Density, net spin moment per atom and mean nearest-neighbour distance across crystals that contain manganese

For 6 crystals that contain manganese, the density, net spin moment per atom and mean nearest-neighbour distance given below were calculated at the PBEsol level using GPAW 26.7.0.

```
crystal     structure  density (g/cm³)  net moment per atom (μB)  mean nearest-neighbour distance (Å)
Mn2AlGaGe2       P4mm             6.71                     0.570                                 2.51
MnAl2Fe        P4/mmm             5.64                     0.628                                 2.48
Sr2TiMnO6      P4/mmm             5.45                     0.300                                 2.06
Mn2FeCo       Heusler             8.52                     1.729                                 2.42
BaMnAsF        P4/nmm             5.79                     0.000                                 2.55
Mn2AuIr        P4/mmm            14.48                     1.670                                 2.65
```

The largest net spin moment per atom in the table belongs to Mn2FeCo (1.729 μB). The smallest belongs to BaMnAsF (0.000 μB). As a rule, though not without exception, the crystals with a higher density also show a larger net spin moment per atom. The tendency does not hold for Mn2AlGaGe2 and MnAl2Fe. Although Mn2AlGaGe2 has a higher density (6.71 g/cm³, against 5.64 g/cm³ for MnAl2Fe), its net spin moment per atom of 0.570 μB is smaller than the 0.628 μB of MnAl2Fe.